For 12 point defects in crystals that contain carbon, the maximum atomic spin moment, change in volume per atom, distance to the site's neighbours and gap between filled and empty levels listed here were calculated with PBEsol, using the unnamed code.

```
crystal       crystal structure                      defect  max. spin moment of an atom (μB)  change in volume (%)  mean distance to neighbours (Å)  gap between filled and empty levels (eV)
K2CO3                      C2/c                     8.33% B                             0.185                 0.412                           1.3664                                     0.052
Si2CO6                       C2                       25% B                             0.146                 1.873                           1.4519                                     0.000
B3PC6N2                      P1   O-doped, cell of 48 atoms                             0.226                 0.983                           1.7435                                     0.173
CuBC4N4                   P-43m  Ga-doped, cell of 40 atoms                             0.078                −0.378                           1.8686                                     0.000
Al4C3                      R-3m  Fe-doped, cell of 49 atoms                             3.083                −0.097                           1.9236                                     0.022
SiC                        P3m1  Ni-doped, cell of 70 atoms                             0.790                 0.140                           1.9389                                     0.000
LiH3C3N3ClO3                R3m  Se-doped, cell of 56 atoms                             0.407                 2.193                           2.1198                                     0.218
Al4CO4                   Cmc2_1                    6.25% Pb                             0.290                 2.398                           2.2681                                     0.377
InBiC3N6                    R3c  Sn-doped, cell of 44 atoms                             0.158                −2.061                           2.3214                                     0.082
CaCO3                      R-3c  Cl-doped, cell of 40 atoms                             0.195                 4.124                           2.3630                                     1.186
MgCN2                  P6_3/mmc  Sb-doped, cell of 72 atoms                             0.275                 2.768                           2.4571                                     0.318
Al4SeC2S                    I-4  Sb-doped, cell of 64 atoms                             0.215                 0.902                           2.5796                                     0.000
```

As a rule, the gap between filled and empty levels tends to be larger where the change in volume per atom is larger. Against this tendency, Si2CO6 with 25% B has a larger change in volume per atom than Sn-doped InBiC3N6 (1.873 % against −2.061 %) but a smaller gap between filled and empty levels (0.000 eV against 0.082 eV). Another counterexample involves Sb-doped Al4SeC2S and Fe-doped Al4C3. The change in volume per atom of Sb-doped Al4SeC2S is larger, at 0.902 % against −0.097 % for Fe-doped Al4C3, whereas its gap between filled and empty levels, 0.000 eV, is smaller than that of Fe-doped Al4C3, 0.022 eV.